Calculated electron affinity, ionisation energy and band gap of films with (101) faces

The table below lists the electron affinity, ionisation energy and band gap of 16 films with (101) faces, calculated with HSE06@PBE in GPAW. Before these calculations, all structures were relaxed using PBEsol.

| crystal | crystal structure | film | electron affinity (eV) | ionisation energy (eV) | band gap (eV) |
|---|---|---|---|---|---|
| LiMgN(101) | P4_2/mmc | 5.8 Å | 1.99 | 4.08 | 2.09 |
| InTlSe2(101) | I4/mcm | 5.2 Å | 3.02 | 5.13 | 2.11 |
| KAlTe2(101) | I4/mcm | 10.7 Å | 2.56 | 5.22 | 2.65 |
| NaGaTe2(101) | I4/mcm | 10.4 Å | 3.80 | 5.33 | 1.53 |
| Bi2SeO2(101) | I4/mmm | 3.7 Å | 3.17 | 5.61 | 2.43 |
| Pt3SeS2(101) | – | 9 Å, Se at the surface | 4.85 | 5.79 | 0.94 |
| PtS(101) | – | 9 Å, S at the surface | 4.93 | 6.15 | 1.22 |
| In2CdSe4(101) | I-42m | 15.5 Å | 4.65 | 6.28 | 1.63 |
| HfGeO4(101) | I4_1/a | 8.8 Å | 2.41 | 7.53 | 5.12 |
| ZnGa2S3O(101) | – | 9 Å, O at the surface | 3.80 | 7.56 | 3.75 |
| Zr5S2O8(101) | – | 15 Å, S at the surface | 4.16 | 7.71 | 3.54 |
| ZrO2(101) | – | 15 Å, O at the surface | 2.28 | 7.99 | 5.71 |
| BaSrCl4(101) | P4/mmm | 12.3 Å | 1.59 | 8.12 | 6.53 |
| SiO2(101) | rutile | 9.0 Å | 2.64 | 8.40 | 5.76 |
| BeO(101) | P4_2/mnm | 11.6 Å | 1.34 | 8.59 | 7.25 |
| GeO2(101) | rutile | 4.8 Å | 5.02 | 10.30 | 5.28 |

Where band gap is larger, ionisation energy is usually higher too. One exception: LiMgN(101) has the larger band gap (2.09 eV against 0.94 eV for Pt3SeS2(101)), yet its ionisation energy (4.08 eV) is lower than that of Pt3SeS2(101) (5.79 eV). Of all entries, BeO(101) has the largest band gap at 7.25 eV, while Pt3SeS2(101) has the smallest at 0.94 eV. Averaged over the 8 crystals that contain oxygen, the band gap is 4.86 eV, against 2.34 eV for the rest.